### Crystals of space group P3m1 that contain tellurium: bulk modulus, formation energy and lattice parameter a

We list 6 crystals of space group P3m1 that contain tellurium in the table below. Each row shows the bulk modulus, formation energy and lattice parameter a of one crystal. These values were computed with PBEsol in ABINIT 10.8.3.

| crystal | bulk modulus (GPa) | formation energy (eV/atom) | a (Å) |
|---|---|---|---|
| ZnHg2Te3 | 43.4 | −0.203 | 4.5065 |
| LiInTe2 | 24.4 | −0.514 | 4.5076 |
| MgZn2TeS2 | 58.5 | −0.823 | 4.0402 |
| Zn2CdTeS2 | 60.3 | −0.565 | 4.0724 |
| ZnBeTeSe | 63.5 | −0.520 | 3.9655 |
| Zn2HgTeS2 | 62.4 | −0.415 | 4.0832 |

Where the bulk modulus is higher, the lattice parameter a is usually smaller. Zn2HgTeS2 and MgZn2TeS2 form an exception. Zn2HgTeS2 has the higher bulk modulus of the two, with 62.4 GPa against 58.5 GPa. Its lattice parameter a, however, is larger, with 4.0832 Å against 4.0402 Å. No crystal in the table has a lattice parameter a above that of LiInTe2, which is 4.5076 Å. None has a lattice parameter a below that of ZnBeTeSe, which is 3.9655 Å.